The table lists the change in volume per atom and distance to the site's neighbours of 12 point defects in crystals that contain antimony, calculated with PET-OMat-S in UPET.

| crystal | crystal structure | defect | change in volume (%) | mean distance to neighbours (Å) |
|---|---|---|---|---|
| Al5Ga2Sb2As5 | R3m | Be-doped, cell of 42 atoms | −1.3 | 2.3890 |
| Al2GaSb3 | P3m1 | Hg-doped, cell of 36 atoms | 0.9 | 2.8018 |
| B2SbAs | P-4m2 | Si-doped, cell of 32 atoms | −0.5 | 2.0859 |
| AlIn2SbAs2 | P3m1 | Si-doped, cell of 24 atoms | −2.6 | 2.5786 |
| GaBSb2 | R3m | Se-doped, cell of 28 atoms | 0.9 | 2.6518 |
| Mg6CuSb | Amm2 | 16.7% Cd | −2.1 | 3.1159 |
| AlGaIn2Sb4 | P-4m2 | 12.5% Sn | 0.1 | 2.7702 |
| Ga5In3Sb8 | Pm | Au-doped, cell of 32 atoms | −0.2 | 2.7192 |
| SrCuSb | P6_3/mmc | 12.5% Sc | −3.6 | 3.2860 |
| AlGa5Sb3P3 | P3m1 | 20% Ge | 1.2 | 2.5349 |
| TiSb2 | I4/mcm | As-doped, cell of 24 atoms | −1.0 | 2.8593 |
| Al4SbAs3 | P-43m | Te-doped, cell of 32 atoms | 1.6 | 2.7463 |

The largest change in volume per atom in the set belongs to Te-doped Al4SbAs3, at 1.6 %, while SrCuSb with 12.5% Sc has the smallest change in volume per atom, at −3.6 %. Across these crystals, the distance to the site's neighbours does not follow the change in volume per atom in any clear way. Averaged over the 6 crystals that contain gallium, the change in volume per atom is 0.3 %, against −1.4 % for the other crystals.